# A comparison of mean nearest-neighbour distance, effective hole mass, band gap and effective electron mass in crystals of space group R3

Calculations with r2SCAN in VASP 6.6.1 provided the mean nearest-neighbour distance, effective hole mass, band gap and effective electron mass of 9 crystals of space group R3, which are presented in the following table. Calculations of this type leave open whether all of these crystals can be made. Several of them exist only on paper.

| crystal | mean nearest-neighbour distance (Å) | hole mass (mₑ) | band gap (eV) | electron mass (mₑ) |
|---|---|---|---|---|
| In5BN6 | 1.913 | 0.75 | 0.45 | 0.064 |
| Sc2TiBiO6 | 2.044 | 3.90 | 0.58 | 2.865 |
| NaFeAs2O6 | 1.852 | 4.24 | 1.26 | 1.367 |
| AlGa2InS6 | 2.402 | 0.65 | 1.49 | 0.134 |
| Al7As6P | 2.427 | 0.28 | 1.81 | 0.316 |
| CsHgAs3O6 | 1.905 | 0.93 | 1.90 | 1.018 |
| YAlIn2O6 | 2.008 | 2.03 | 2.98 | 0.326 |
| LuScO3 | 2.099 | 1.38 | 4.88 | 3.872 |
| LuAl3O6 | 1.898 | 2.40 | 5.89 | 0.421 |

The largest mean nearest-neighbour distance in the table belongs to Al7As6P, with 2.427 Å. At the other end of the range lies NaFeAs2O6, with 1.852 Å. Crystals with a larger effective hole mass tend to have a smaller mean nearest-neighbour distance, although the trend is not without exceptions. One departure from the trend concerns Sc2TiBiO6 and CsHgAs3O6. With 3.90 mₑ against 0.93 mₑ, Sc2TiBiO6 has the larger effective hole mass, but its mean nearest-neighbour distance (2.044 Å) is larger than that of CsHgAs3O6 (1.905 Å).